This data set holds 12 boron-doped crystals with their change in volume per atom and distance to the site's neighbours, all calculated with PET-OMat-S using UPET.

<table>
<tr><th>crystal</th><th>crystal structure</th><th>defect</th><th>change in volume (%)</th><th>mean distance to neighbours (Å)</th></tr>
<tr><td>GaCuSe2</td><td>I-42d</td><td>B-doped, cell of 32 atoms</td><td>-0.40</td><td>2.112</td></tr>
<tr><td>GaSb</td><td>zinc blende</td><td>B-doped, cell of 32 atoms</td><td>-2.86</td><td>2.369</td></tr>
<tr><td>Si</td><td>diamond</td><td>B-doped, cell of 54 atoms</td><td>-1.47</td><td>2.101</td></tr>
<tr><td>TaNbN</td><td>P31m</td><td>B-doped, cell of 27 atoms</td><td>1.27</td><td>2.216</td></tr>
<tr><td>Si3N4</td><td>I-43d</td><td>B-doped, cell of 28 atoms</td><td>-2.35</td><td>1.616</td></tr>
<tr><td>Si7Ge3</td><td>R3m</td><td>B-doped, cell of 30 atoms</td><td>-2.65</td><td>2.137</td></tr>
<tr><td>SiGe</td><td>Cm</td><td>B-doped, cell of 36 atoms</td><td>-2.41</td><td>2.114</td></tr>
<tr><td>Si9Sn5</td><td>R3m</td><td>B-doped, cell of 42 atoms</td><td>-2.04</td><td>2.232</td></tr>
<tr><td>Zr5Al2C3</td><td>R-3m</td><td>B-doped, cell of 30 atoms</td><td>0.75</td><td>2.372</td></tr>
<tr><td>Si2CO6</td><td>C2</td><td>B-doped, cell of 54 atoms</td><td>0.72</td><td>1.467</td></tr>
<tr><td>Si3Sn</td><td>R3m</td><td>B-doped, cell of 32 atoms</td><td>-2.63</td><td>2.237</td></tr>
<tr><td>Si6Ge5C</td><td>Pmm2</td><td>B-doped, cell of 24 atoms</td><td>-1.29</td><td>1.977</td></tr>
</table>

B-doped Zr5Al2C3 came out with the largest distance to the site's neighbours (2.372 Å), while B-doped Si2CO6 had the smallest (1.467 Å). The table showed no evident trend linking the change in volume per atom to the distance to the site's neighbours. Of the crystals in the table, 8 contain silicon. Their mean distance to the site's neighbours was 1.985 Å, against 2.267 Å for the others.